We start with 10 point defects in crystals that contain nickel. Their density of states near the Fermi level and distance to the site's neighbours were calculated with r2SCAN+rVV10 in VASP 6.6.1, and the table shows the results.

```
crystal,crystal structure,defect,DOS within 0.4 eV of the Fermi level (states/eV per atom),mean distance to neighbours (Å)
Ni11Ge2Te4,P4mm,25% S,0.6,2.189
ZrNi2Si2,I4/mmm,25% Ga,0.6,2.329
LaNi2P2,I4/mmm,25% S,0.6,2.456
Co4NiSi10,C2/m,25% Pt,0.2,2.466
Fe3Co2Ni7,Pmm2,14.3% Pt,0.6,2.566
NiPS3,C2/m,25% Mg,0.0,2.571
Ni3PtSi4,Pmc2_1,12.5% Sn,0.3,2.640
MgNi,CsCl type,"Au-doped, cell of 32 atoms",0.5,2.678
Zr2Ni,I4/mcm,25% Pt,1.1,2.780
NiPtSi2,Pmn2_1,25% In,0.4,2.808
```

We looked for a connection between distance to the site's neighbours and density of states near the Fermi level in these data but found none that is clear. The distance to the site's neighbours ranges from 2.189 Å for Ni11Ge2Te4 with 25% S up to 2.808 Å for NiPtSi2 with 25% In. In distance to the site's neighbours, Fe3Co2Ni7 with 14.3% Pt and NiPS3 with 25% Mg hardly differ (2.566 Å and 2.571 Å). In density of states near the Fermi level, on the other hand, they are clearly different (0.6 states/eV per atom and 0.0 states/eV per atom).